The table lists change in volume per atom, maximum atomic spin moment and distance to the site's neighbours for 15 silver-doped crystals, all calculated with PBE in the unnamed plane-wave code.

| crystal | crystal structure | defect | change in volume (%) | max. spin moment of an atom (μB) | mean distance to neighbours (Å) |
|---|---|---|---|---|---|
| HfZn2SnO6 | R3 | Ag-doped, cell of 40 atoms | 1.0 | 0.36 | 2.233 |
| TiO2 | P4_2/mnm | Ag-doped, cell of 48 atoms | 1.2 | 0.31 | 2.079 |
| Mg2Zn3O5 | R-3m | Ag-doped, cell of 40 atoms | 1.9 | 0.35 | 2.280 |
| Si3SnO8 | Immm | Ag-doped, cell of 48 atoms | 3.1 | 0.38 | 2.050 |
| Cs2MnTe2 | C2/c | Ag-doped, cell of 30 atoms | 0.6 | 4.10 | 2.876 |
| MgZnO2 | P3m1 | Ag-doped, cell of 36 atoms | 1.7 | 0.26 | 2.239 |
| Mg3Zn5O8 | Cm | Ag-doped, cell of 32 atoms | 1.8 | 0.27 | 2.233 |
| MnAu2 | I4/mmm | Ag-doped, cell of 27 atoms | 0.0 | 3.88 | 2.850 |
| GeFe2O4 | spinel | Ag-doped, cell of 28 atoms | 3.9 | 3.54 | 2.190 |
| MgZn5O6 | Cm | Ag-doped, cell of 36 atoms | 1.6 | 0.25 | 2.240 |
| Si2GeO6 | C2 | Ag-doped, cell of 36 atoms | 3.2 | 0.17 | 1.987 |
| MgMnTe2 | P-4m2 | Ag-doped, cell of 32 atoms | 0.2 | 4.17 | 2.807 |
| Zn3CdO4 | Pm | Ag-doped, −1.5% biaxial strain in the (001) plane, cell of 32 atoms | 0.4 | 0.27 | 2.205 |
| KZnF3 | cubic perovskite | Ag-doped, cell of 40 atoms | 2.9 | 0.46 | 2.216 |
| CdCuF4 | I4/mcm | Ag-doped, cell of 24 atoms | 2.6 | 0.71 | 2.091 |

As a rule, though with exceptions, the distance to the site's neighbours is smaller in crystals whose change in volume per atom is larger. An exception is Ag-doped Mg2Zn3O5 against Ag-doped Zn3CdO4. Its change in volume per atom is larger (1.9 % against 0.4 %), yet its distance to the site's neighbours is larger (2.280 Å against 2.205 Å). At the top of the range sits Ag-doped GeFe2O4, with a change in volume per atom of 3.9 %. Ag-doped MnAu2 is at the bottom with 0.0 %. Mean change in volume per atom: 0.3 % for the 3 crystals that contain manganese, 2.1 % for all others.